The following values of volume per atom and density were calculated for 16 crystals that contain platinum with PBEsol, using VASP 6.6.1. No calculation is involved in the mean atomic mass, which is determined by the formula.

| crystal | structure | volume per atom (Å³) | mean atomic mass (u) | density (g/cm³) |
|---|---|---|---|---|
| TaPt2N3 | Cmmm | 12.00 | 102.19 | 14.14 |
| FePt | P4/mmm | 13.41 | 125.46 | 15.54 |
| Pt2Ge | P-62m | 15.22 | 154.26 | 16.83 |
| ZnPt3S4 | Pm-3m | 15.52 | 97.36 | 10.42 |
| AgPt | WC type | 15.64 | 151.48 | 16.08 |
| PtRh | rock salt | 16.53 | 149.00 | 14.97 |
| ScPt | CsCl type | 17.37 | 120.02 | 11.47 |
| PtS2 | rutile | 18.18 | 86.40 | 7.89 |
| PtS2 | P6_3mc | 19.22 | 86.40 | 7.46 |
| PtSe2 | fluorite | 19.87 | 117.67 | 9.83 |
| PtSe2 | R3m | 20.19 | 117.67 | 9.68 |
| PtSe2 | rutile | 21.51 | 117.67 | 9.08 |
| PtTeSe | P3m1 | 21.80 | 133.88 | 10.20 |
| SrPtAs | P6_3/mmc | 23.18 | 119.21 | 8.54 |
| PtTeSe3 | cubic perovskite | 23.24 | 111.92 | 8.00 |
| PtSe2 | I4_1/amd | 24.29 | 117.67 | 8.04 |

- At 24.29 Å³, the volume per atom of PtSe2 (I4_1/amd) is the largest in the set. That of TaPt2N3, 12.00 Å³, is the smallest.
- In most cases, a higher density goes with a smaller volume per atom.
- The tendency does not hold for PtTeSe and PtS2 (rutile). Although PtTeSe has the higher density, 10.20 g/cm³ compared with 7.89 g/cm³, its volume per atom of 21.80 Å³ is larger than the 18.18 Å³ of PtS2 (rutile).
- The mean atomic mass of PtTeSe is 133.88 u, against 86.40 u for PtS2 (rutile). This is why PtTeSe is denser than PtS2 (rutile) even though its volume per atom is larger.
- The mean volume per atom is 21.82 Å³ among the 6 crystals that contain selenium and 16.63 Å³ among the others.
- Although PtS2 (rutile) and PtTeSe3 differ little in density, with 7.89 g/cm³ and 8.00 g/cm³, the volume per atom is 18.18 Å³ for PtS2 (rutile) and 23.24 Å³ for PtTeSe3.